**The effective electron mass, effective hole mass and elastic constant C33 of crystals of space group R3m**

For each of 8 crystals of space group R3m, the table gives the effective electron mass, effective hole mass and elastic constant C33 as calculated with PBEsol in GPAW 26.7.0.

```
crystal  electron mass (mₑ)  hole mass (mₑ)  C33 (GPa)
ZnSiN2                 0.23           0.578        369
Al2CS                  0.32           0.479        172
Ga2CS                  0.31           0.277        158
Al2SbAs                0.10           0.194        121
Zn2TeS                 0.11           0.193        116
CsGeCl3                0.48           0.117         23
CsGeI3                 0.12           0.046         21
CsGeBr3                0.10           0.044         22
```

On the whole, a larger effective hole mass goes with a higher elastic constant C33. One departure from the tendency involves CsGeI3 and CsGeBr3. Although CsGeI3 has the larger effective hole mass of the two, at 0.046 mₑ against 0.044 mₑ, its elastic constant C33 of 21 GPa is lower than the 22 GPa of CsGeBr3.

Replacing one element by the next in its group lowers the elastic constant C33 each time: CsGeCl3 23 GPa, CsGeBr3 22 GPa, CsGeI3 21 GPa. The mean elastic constant C33 is 22 GPa for the 3 crystals that contain germanium and 187 GPa for the remainder. The highest elastic constant C33 in the table belongs to ZnSiN2, at 369 GPa, and the lowest to CsGeI3, at 21 GPa.